## Crystals that contain tin compared by band gap and effective electron mass

SIESTA calculations at the PBE level gave the band gap and effective electron mass of the 13 crystals that contain tin listed here. Crystal structures come from a prior relaxation with r2SCAN. Mean atomic mass comes from the formula, not from the calculations. As is usual for PBE, the calculated band gaps are expected to be smaller than measured ones.

```
crystal               band gap (eV)  mean atomic mass (u)  electron mass (mₑ)
Mg2SiSnO6 (R3)                 3.66                    29               0.373
Si2GeSnO8 (Pm)                 2.20                    31               0.343
Mg2GeSnO6 (R3)                 2.59                    34               0.281
Zn2SiSnO6 (R3)                 2.53                    37               0.263
MgGe2SnN4 (Cm)                 0.85                    43               0.539
Sr2ZrSnO6 (I4/m)               4.02                    48               0.501
BaSrZrSnO6 (I-4)               3.96                    53               0.485
Ba2TiSnO6 (Pmm2)               1.87                    54               0.341
Ba4CaSn5O15 (P4/mmm)           0.65                    57               0.152
Sr3Hf2SnO9 (P4/mmm)            2.92                    59               0.422
ZrHfSn2O6 (P4mm)               1.32                    60               0.344
WSnO4 (Pnna)                   1.15                    61               2.632
Hf3SnO8 (P-4m2)                2.64                    65               0.444
```

The largest band gap belongs to Sr2ZrSnO6, the smallest to Ba4CaSn5O15. Band gap and mean atomic mass show no clear relation in this table. The mean atomic mass of Mg2GeSnO6 is 34 u, that of Hf3SnO8 65 u, although their band gap is nearly the same (2.59 eV against 2.64 eV).